Using GPAW 26.7.0, we computed the band gap and volume per atom of 11 crystals of space group P-1 at the PBEsol level. The results are listed in the table.

| crystal | band gap (eV) | volume per atom (Å³) |
|---|---|---|
| Hf4ZnAl4Ga2Ag | 0.0 | 16.79 |
| CaC2 | 1.2 | 15.40 |
| VCdBiO6 | 0.9 | 13.28 |
| MnP4 | 0.4 | 14.25 |
| Mg2ZnNiF8 | 1.6 | 11.15 |
| V2O5 | 1.8 | 12.92 |
| Cd3AuP6 | 0.0 | 20.17 |
| AgSnF6 | 0.0 | 15.04 |
| Zr2HfSnO8 | 2.6 | 12.51 |
| Hf2SiSnO8 | 3.0 | 11.18 |
| Na4SiO4 | 3.3 | 12.87 |

A larger band gap is, for most of the crystals, accompanied by a smaller volume per atom. Comparing Na4SiO4 and Mg2ZnNiF8 shows a deviation from this behaviour, since Na4SiO4 combines a larger band gap (3.3 eV against 1.6 eV) with a volume per atom that is larger (12.87 Å³ against 11.15 Å³). CaC2 and MnP4 provide another counterexample, since CaC2 combines the larger band gap of the two (1.2 eV vs. 0.4 eV) with a volume per atom that is larger than that of MnP4 (15.40 Å³ vs. 14.25 Å³). Band gaps calculated with PBEsol are usually smaller than measured ones.